**Table of formation energy and volume per atom for crystals that contain oxygen**

This table gathers calculated formation energy and volume per atom for 10 crystals that contain oxygen. The calculations were done in MACE with MACE-MPA-0.

```
crystal     structure  formation energy (eV/atom)  volume per atom (Å³)
Ca3ZrTi2O9     P4/mmm                      −3.201                 12.72
SrAl2B2O7         R32                      −3.015                 14.32
Sr3Ti2SnO9     P4/mmm                      −2.967                 12.78
SrCaNb2O6      P4/mmm                      −2.859                 13.37
Sr2LiReO6        I4/m                      −2.492                 12.64
BaTiTeO2         I4mm                      −2.136                 19.12
TaNbH2O6           R3                      −2.089                  9.29
Mg2Zn2CdO5         Cm                      −1.949                 13.11
GeO2         P4_12_12                      −1.793                 16.10
Si2N2O         Cmc2_1                      −1.740                 12.20
```

We see no clear link between the volume per atom and the formation energy among these crystals. The volume per atom spans from 9.29 Å³ for TaNbH2O6 to 19.12 Å³ for BaTiTeO2.